Calculations with r2SCAN in VASP 6.6.1 provide the maximum shift of a host atom, outward shift of the neighbours and defect formation energy of the 7 cadmium vacancies gathered in the table below.

| crystal | crystal structure | defect | max. shift of a host atom (Å) | mean outward shift of neighbours (Å) | defect formation energy (eV) |
|---|---|---|---|---|---|
| CdCl2 | – | Cd vacancy, sheet, cell of 35 atoms | 0.057 | 0.03 | 2.59 |
| CdPt3 | Cu3Au type | Cd vacancy, cell of 31 atoms | 0.072 | -0.07 | 0.99 |
| Cd6Se5S | Cm | Cd vacancy (site 4 of 6), cell of 23 atoms | 0.117 | -0.07 | 3.96 |
| Cd | hcp | Cd vacancy, cell of 35 atoms | 0.192 | -0.11 | 0.34 |
| Cd3TeSeS | P3m1 | Cd vacancy (next to 3 S and 1 Se), cell of 23 atoms | 0.223 | -0.03 | 3.55 |
| CdHgSeS | R3m | Cd vacancy, cell of 27 atoms | 0.239 | -0.23 | 3.63 |
| CdHg2Te2Se | P3m1 | Cd vacancy, cell of 23 atoms | 0.296 | -0.12 | 2.64 |

A tendency can be seen between the two properties, in that a larger outward shift of the neighbours usually comes with a smaller maximum shift of a host atom. A departure from this tendency is seen for the Cd vacancy in Cd3TeSeS and the Cd vacancy in CdPt3. Of the two, the Cd vacancy in Cd3TeSeS has the larger outward shift of the neighbours, -0.03 Å compared with -0.07 Å, whereas its maximum shift of a host atom, 0.223 Å, is larger than the 0.072 Å of the Cd vacancy in CdPt3. Throughout, the defects carry no charge, and their energies are referred to the pure elements as the source and sink of atoms.